**Band gap, maximum zone-centre phonon frequency without LO shift and volume per atom of crystals that contain yttrium**

The table lists band gap, maximum zone-centre phonon frequency without LO shift and volume per atom for 7 crystals that contain yttrium. All values were calculated with PBE in SIESTA. Volumes from PBE are usually slightly larger than measured. The densities are therefore slightly too low.

| crystal | structure | band gap (eV) | max. phonon at Γ, no LO shift (cm⁻¹) | volume per atom (Å³) |
|---|---|---|---|---|
| Y2MgSe4 | P-6m2 | 1.573 | 302.63 | 32.4 |
| Y3Te3N | P-62m | 0.149 | 609.33 | 28.6 |
| YAlAu | half-Heusler | 0.000 | 204.80 | 24.0 |
| YRh | CsCl type | 0.000 | 146.67 | 20.3 |
| YIr2Si2 | I4/mmm | 0.000 | 491.59 | 16.7 |
| YSc2InN4 | P4mm | 0.406 | 592.02 | 12.9 |
| YNbO4 | P-4m2 | 1.581 | 623.56 | 11.8 |

Crystals with a higher maximum zone-centre phonon frequency without LO shift mostly have a larger band gap as well. Y3Te3N and Y2MgSe4 go against this tendency. Y3Te3N has the higher maximum zone-centre phonon frequency without LO shift of the two (609.33 cm⁻¹ against 302.63 cm⁻¹). Yet its band gap is smaller: 0.149 eV against 1.573 eV.